Computed change in volume per atom, distance to the site's neighbours and maximum gap near the Fermi level for point defects in crystals that contain silicon

This table covers 9 point defects in crystals that contain silicon. The change in volume per atom, distance to the site's neighbours and maximum gap near the Fermi level shown for each were computed with PBEsol, and the runs were done in VASP.

```
crystal    crystal structure                      defect  change in volume (%)  mean distance to neighbours (Å)  max. gap near the Fermi level (eV)
KAlSiO4                 P6_3                     12.5% N                   2.3                             1.76                                 3.5
Zn2SiGeN4                 Pc                    12.5% Al                   0.8                             1.93                                 2.6
Si4SnC5                  I-4   N-doped, cell of 40 atoms                  -0.5                             1.94                                 1.5
Si5GeN8                   Cc  Ce-doped, cell of 28 atoms                   4.7                             2.17                                 1.5
Si3N4                 P6_3/m   V-doped, cell of 28 atoms                   1.9                             1.84                                 1.5
In2Si2O7                C2/m                     4.76% N                   0.6                             1.68                                 1.3
ZrSiC2                P6_3mc                     6.25% N                  -0.5                             2.00                                 0.8
Si2SnC3                 P3m1   N-doped, cell of 24 atoms                  -1.0                             2.04                                 0.6
Si5Ge                  I-4m2   B-doped, cell of 30 atoms                  -3.1                             2.06                                 0.4
```

Of all the crystals listed, KAlSiO4 with 12.5% N has the largest maximum gap near the Fermi level (3.5 eV) and B-doped Si5Ge the smallest (0.4 eV). On the whole, a larger maximum gap near the Fermi level goes with a larger change in volume per atom, but not in every case. One exception is Zn2SiGeN4 with 12.5% Al, with a maximum gap near the Fermi level of 2.6 eV and a change in volume per atom of 0.8 %, compared with Ce-doped Si5GeN8, with a maximum gap near the Fermi level of 1.5 eV and a change in volume per atom of 4.7 %. Its maximum gap near the Fermi level is larger, but its change in volume per atom is smaller.